We calculate the gap between filled and empty levels and substitution energy of 8 point defects in crystals that contain strontium with r2SCAN+rVV10, running the unnamed code, and collect the results in this table.

```json
[
  {"crystal": "Sr3V2O8", "crystal structure": "R-3m", "defect": "Ta-doped, cell of 26 atoms", "gap between filled and empty levels (eV)": 4.1, "substitution energy (eV)": -0.2},
  {"crystal": "SrLu2O4", "crystal structure": "Cmcm", "defect": "Ca-doped, cell of 28 atoms", "gap between filled and empty levels (eV)": 3.4, "substitution energy (eV)": -0.1},
  {"crystal": "SrSc2O4", "crystal structure": "Cmcm", "defect": "Lu-doped, cell of 42 atoms", "gap between filled and empty levels (eV)": 3.2, "substitution energy (eV)": 0.2},
  {"crystal": "SrBi2O4", "crystal structure": "C2/m", "defect": "S-doped, cell of 28 atoms", "gap between filled and empty levels (eV)": 2.9, "substitution energy (eV)": 1.8},
  {"crystal": "SrC2", "crystal structure": "I4/mmm", "defect": "Ba-doped, cell of 24 atoms", "gap between filled and empty levels (eV)": 1.9, "substitution energy (eV)": 0.4},
  {"crystal": "SrYCuSe3", "crystal structure": "Cmcm", "defect": "Pb-doped, cell of 36 atoms", "gap between filled and empty levels (eV)": 0.0, "substitution energy (eV)": 3.1},
  {"crystal": "SrCuAs", "crystal structure": "P6_3/mmc", "defect": "Zn-doped, cell of 24 atoms", "gap between filled and empty levels (eV)": 0.0, "substitution energy (eV)": 0.5},
  {"crystal": "Sr2NbAlO6", "crystal structure": "Fm-3m", "defect": "Pb-doped, cell of 40 atoms", "gap between filled and empty levels (eV)": 0.0, "substitution energy (eV)": 9.2}
]
```

A larger gap between filled and empty levels generally goes with a lower substitution energy in this table. S-doped SrBi2O4 breaks the pattern relative to Ba-doped SrC2. Its gap between filled and empty levels is larger (2.9 eV against 1.9 eV), while its substitution energy is higher (1.8 eV against 0.4 eV). Pb-doped Sr2NbAlO6 has the highest substitution energy in the table, at 9.2 eV, and Ta-doped Sr3V2O8 has the lowest, at −0.2 eV.

The defects are neutral, and their energies refer to atoms exchanged with the pure elements.